A table of density and mean nearest-neighbour distance for crystals of space group Pmm2 that contain silicon

Below are 7 crystals of space group Pmm2 that contain silicon. For each one the table gives the density and mean nearest-neighbour distance, as calculated with PET-OMat-S in UPET.

```
crystal      density (g/cm³)  mean nearest-neighbour distance (Å)
Si3Ge5                   4.1                               2.4187
Zr2HfTiSi4               6.2                               2.6877
ZrHfTa2Si4               9.0                               2.7115
LaInPtSi2                8.2                               2.6648
Ti2Ta2Si3Ge              8.0                               2.6027
Ti2NbNiSi8               4.6                               2.4869
Si4GeC3                  3.7                               1.9696
```

A larger mean nearest-neighbour distance mostly comes with a higher density in this table, though not in every case. Exceptions exist. Take Zr2HfTiSi4: its mean nearest-neighbour distance, 2.6877 Å, is larger than that of LaInPtSi2, 2.6648 Å. Yet its density, 6.2 g/cm³, is lower than that of LaInPtSi2, 8.2 g/cm³. For density, the extremes are ZrHfTa2Si4 (9.0 g/cm³), with the highest value, and Si4GeC3 (3.7 g/cm³), with the lowest value. The mean nearest-neighbour distance of Zr2HfTiSi4 is 2.6877 Å, almost the same as the 2.7115 Å of ZrHfTa2Si4. Their density values are clearly apart, though, at 6.2 g/cm³ and 9.0 g/cm³.